Table of maximum shift of a host atom, outward shift of the neighbours and defect formation energy for point defects in crystals that contain palladium

This table contains calculated maximum shift of a host atom, outward shift of the neighbours and defect formation energy for 11 point defects in crystals that contain palladium. Method: PBE. Code: VASP.

```
crystal     crystal structure                                                                         defect  max. shift of a host atom (Å)  mean outward shift of neighbours (Å)  defect formation energy (eV)
CoPd3              Cu3Au type                                                   Co vacancy, cell of 31 atoms                           0.00                                 0.002                          0.69
PdPt2               CdI2 type                                            Pt-on-Pd antisite, cell of 27 atoms                           0.01                                 0.001                          0.08
PdPt                   P4/mmm  Pt-on-Pd antisite, −0.75% biaxial strain in the (001) plane, cell of 32 atoms                           0.01                                −0.001                         −0.05
MnFePd6                 Fm-3m                                            Pd-on-Mn antisite, cell of 32 atoms                           0.02                                 0.019                          1.06
PdPtSi           half-Heusler                                            Pd-on-Pt antisite, cell of 24 atoms                           0.02                                 0.020                          0.18
FePd                   P4/mmm          Fe vacancy, +1.2% biaxial strain in the (001) plane, cell of 31 atoms                           0.04                                −0.007                          1.31
CuPd                CsCl type                                            Pd-on-Cu antisite, cell of 32 atoms                           0.06                                 0.056                          0.80
ZnPd2                    Pnma                                            Pd-on-Zn antisite, cell of 24 atoms                           0.10                                 0.040                          0.24
PdPtSi2                Pmn2_1                                     Si vacancy (site 2 of 2), cell of 31 atoms                           0.13                                 0.005                          0.82
NiPd2IrGe2              P-4m2                                            Ge-on-Ir antisite, cell of 24 atoms                           0.24                                 0.046                          1.49
Ag2PdO2                  Immm                                                   Pd vacancy, cell of 34 atoms                           0.34                                 0.320                          1.18
```

- The defect formation energy is highest for the Ge-on-Ir antisite in NiPd2IrGe2 and lowest for the Pt-on-Pd antisite in PdPt, at 1.49 eV and −0.05 eV respectively.
- Crystals with a larger maximum shift of a host atom tend to have a higher defect formation energy.
- The trend does not hold for the Pd-on-Zn antisite in ZnPd2 relative to the Pd-on-Mn antisite in MnFePd6: maximum shift of a host atom 0.10 Å against 0.02 Å, defect formation energy 0.24 eV against 1.06 eV. The crystal with the larger maximum shift of a host atom thus has the lower defect formation energy.
- Crystals that contain platinum (4 in the table) average 0.26 eV in defect formation energy, against 0.97 eV for the others.